### Calculated Fermi velocity and density of states near the Fermi level of crystals of the Cu3Au type

I ran PBE calculations in CP2K for 13 crystals of the Cu3Au type, and the table below gives the Fermi velocity and density of states near the Fermi level that came out of them. Unlike the other columns, the mean atomic mass was not calculated but simply taken from the formula.

<table>
<tr><th>crystal</th><th>mean Fermi velocity (×10⁵ m/s)</th><th>DOS within 0.2 eV of the Fermi level (states/eV per atom)</th><th>mean atomic mass (u)</th></tr>
<tr><td>InCd3</td><td>12.93</td><td>0.4</td><td>113.01</td></tr>
<tr><td>LaTl3</td><td>6.48</td><td>0.5</td><td>188.01</td></tr>
<tr><td>Fe3Ni</td><td>2.72</td><td>1.1</td><td>56.56</td></tr>
<tr><td>La3Ga</td><td>3.42</td><td>1.3</td><td>121.61</td></tr>
<tr><td>Ni3Au</td><td>2.24</td><td>1.7</td><td>93.26</td></tr>
<tr><td>TaAg3</td><td>2.16</td><td>1.8</td><td>126.14</td></tr>
<tr><td>Al3Ni</td><td>6.90</td><td>0.5</td><td>34.91</td></tr>
<tr><td>Ta3Ag</td><td>3.59</td><td>1.2</td><td>162.68</td></tr>
<tr><td>GaFe3</td><td>2.93</td><td>0.4</td><td>59.31</td></tr>
<tr><td>Co3Pd</td><td>2.98</td><td>1.1</td><td>70.80</td></tr>
<tr><td>Al3In</td><td>12.34</td><td>0.5</td><td>48.94</td></tr>
<tr><td>MgIn3</td><td>12.48</td><td>0.4</td><td>92.19</td></tr>
<tr><td>Cu3Ge</td><td>9.75</td><td>0.3</td><td>65.82</td></tr>
</table>

Of all the crystals in the table, TaAg3 has the highest density of states near the Fermi level, at 1.8 states/eV per atom, while Cu3Ge has the lowest, at 0.3 states/eV per atom. The density of states near the Fermi level and the Fermi velocity broadly run against each other here, so that a higher density of states near the Fermi level usually comes with a lower Fermi velocity. Not every pair fits, though. LaTl3 has a density of states near the Fermi level of 0.5 states/eV per atom and GaFe3 one of 0.4 states/eV per atom, so LaTl3 is the one with the higher density of states near the Fermi level, and still its Fermi velocity of 6.48 ×10⁵ m/s is higher than the 2.93 ×10⁵ m/s of GaFe3. If you separate out the 3 crystals that contain indium, their mean density of states near the Fermi level is 0.4 states/eV per atom, against 1.0 states/eV per atom for the remaining ones.